Calculated values of the formation energy and maximum zone-centre phonon frequency without LO shift are reported for 10 crystals that contain niobium. UPET was used throughout, with PET-OMat-S as the method.

```
crystal      structure  formation energy (eV/atom)  max. phonon at Γ, no LO shift (cm⁻¹)
Nb2Pd3Te8         Pbam                     −0.4357                                234.25
ZrNb3Si4          Pmmm                     −0.3684                                388.96
TiNbW2Si4         Pmm2                     −0.2213                                414.18
TaNbP2          Pmc2_1                     −0.2230                                421.83
Ta2NbN3          P-3m1                     −0.9567                                538.45
Nb2CrWN2          P4mm                     −0.6831                                548.13
TiNbN2              C2                     −1.3570                                602.58
Ti4Nb4C5            Cm                     −0.6659                                672.70
NbVC              P2/m                     −0.4670                                715.03
Nb2Si3Sn2C3        R3m                      0.3499                                873.68
```

The maximum zone-centre phonon frequency without LO shift does not vary in any systematic way with the formation energy for these crystals. When the crystals are grouped, the 3 that contain nitrogen show a mean formation energy of −0.9989 eV/atom, while the remainder show −0.2902 eV/atom. The formation energy ranges from −1.3570 eV/atom for TiNbN2 to 0.3499 eV/atom for Nb2Si3Sn2C3.